## Calculated electron affinity, ionisation energy and band gap of films that contain indium

This entry gives the calculated electron affinity, ionisation energy and band gap for 16 films that contain indium, obtained with PBEsol in Quantum ESPRESSO 7.5. Before these calculations, a relaxation with PBE fixed the crystal structures.

| crystal | crystal structure | film | electron affinity (eV) | ionisation energy (eV) | band gap (eV) |
|---|---|---|---|---|---|
| La2YSc2InN6(010) | – | 7 Å, La at the surface | 1.65 | 2.1 | 0.42 |
| Y3Sc2InN6(010) | – | 7 Å, Y at the surface | 2.65 | 3.4 | 0.72 |
| Al3InO6(100) | – | 12 Å, In at the surface | 3.60 | 6.6 | 3.01 |
| GaInAsP(11-20) | P3m1 | 4.1 Å | 3.73 | 5.6 | 1.85 |
| GaInP2(11-20) | P3m1 | 8.1 Å | 3.84 | 5.4 | 1.61 |
| In3SbP2(100) | Imm2 | 8.7 Å | 4.00 | 5.0 | 1.00 |
| AlIn2As3(100) | I-4m2 | 8.5 Å | 4.07 | 5.0 | 0.94 |
| AlGaInP3(010) | Imm2 | 8.0 Å | 4.18 | 5.4 | 1.20 |
| AgInTe2(100) | P-42_1m | 14.7 Å | 4.34 | 5.1 | 0.79 |
| GaInN2(010) | Pmc2_1 | 5.9 Å | 4.37 | 5.2 | 0.87 |
| InP(10-10) | wurtzite | 14.5 Å | 4.38 | 5.2 | 0.78 |
| In2CS(11-20) | R3m | 7.7 Å | 4.44 | 5.0 | 0.54 |
| InCuSe2(110) | I-42d | 8.3 Å | 4.49 | 5.1 | 0.58 |
| Al2Ga2InAs5(11-20) | R3m | 6.2 Å | 4.82 | 5.2 | 0.35 |
| In2Se3(110) | Imm2 | 11.6 Å | 4.83 | 6.0 | 1.19 |
| In2O3(0001) | R-3c | 9.8 Å | 5.20 | 6.5 | 1.28 |

In most pairs of crystals, the one with the larger band gap also has the higher ionisation energy. One exception involves In3SbP2(100) and Al2Ga2InAs5(11-20). The band gap of In3SbP2(100) (1.00 eV) exceeds that of Al2Ga2InAs5(11-20) (0.35 eV), while its ionisation energy (5.0 eV) is lower than that of Al2Ga2InAs5(11-20) (5.2 eV). At 3.01 eV, the band gap of Al3InO6(100) is the largest in the table. The smallest band gap belongs to Al2Ga2InAs5(11-20), with 0.35 eV.